Results for crystals of space group P-43m that contain tellurium: shear modulus, lattice parameter a and elastic constant C44

The table below lists the shear modulus, lattice parameter a and elastic constant C44 of 15 crystals of space group P-43m that contain tellurium. All values were calculated with PBEsol in VASP.

\begin{tabular}{lrrr}
\hline
crystal & shear modulus (GPa) & a (Å) & C44 (GPa) \\
\hline
Li3NbTe4 & 2.8 & 6.512 & 0.91 \\
Cd3PbTe4 & 4.7 & 6.678 & 4.30 \\
Na3CaYTe4 & 6.0 & 6.958 & 5.67 \\
MgMn3Te4 & 10.5 & 6.305 & 14.51 \\
Mg3CdTe4 & 12.1 & 6.453 & 16.90 \\
Hg4TeSe3 & 13.7 & 6.241 & 20.43 \\
Cd3HgTe4 & 13.9 & 6.499 & 19.66 \\
Mg4TeSe3 & 14.1 & 6.062 & 20.61 \\
Cd4TeSe3 & 14.7 & 6.192 & 21.01 \\
NaLiZn3Te4 & 16.7 & 6.246 & 18.21 \\
Li2Zn3Te4 & 17.7 & 6.161 & 21.23 \\
NbCu3Te4 & 23.9 & 5.861 & 22.87 \\
Zn4TeSe3 & 27.5 & 5.750 & 37.28 \\
Be3CdTe4 & 28.1 & 5.844 & 34.65 \\
Be4Te3O & 46.2 & 5.176 & 61.44 \\
\hline
\end{tabular}

The two ends of the lattice parameter a column are Na3CaYTe4, whose value of 6.958 Å is the largest, and Be4Te3O, whose value of 5.176 Å is the smallest. The elastic constant C44 mostly runs against the lattice parameter a, so that a larger lattice parameter a tends to come with a lower elastic constant C44. Li3NbTe4 and Na3CaYTe4 are one counterexample. The lattice parameter a of Na3CaYTe4 (6.958 Å) is larger than that of Li3NbTe4 (6.512 Å), but the elastic constant C44 of Na3CaYTe4 (5.67 GPa) is higher than that of Li3NbTe4 (0.91 GPa). Likewise, Cd3HgTe4 has a larger lattice parameter a than MgMn3Te4 (6.499 Å and 6.305 Å), while its elastic constant C44 is higher than that of MgMn3Te4 (19.66 GPa and 14.51 GPa). In the series Zn4TeSe3 5.750 Å, Cd4TeSe3 6.192 Å, Hg4TeSe3 6.241 Å, only one element changes, moving down a group of the periodic table, and the lattice parameter a rises at each step.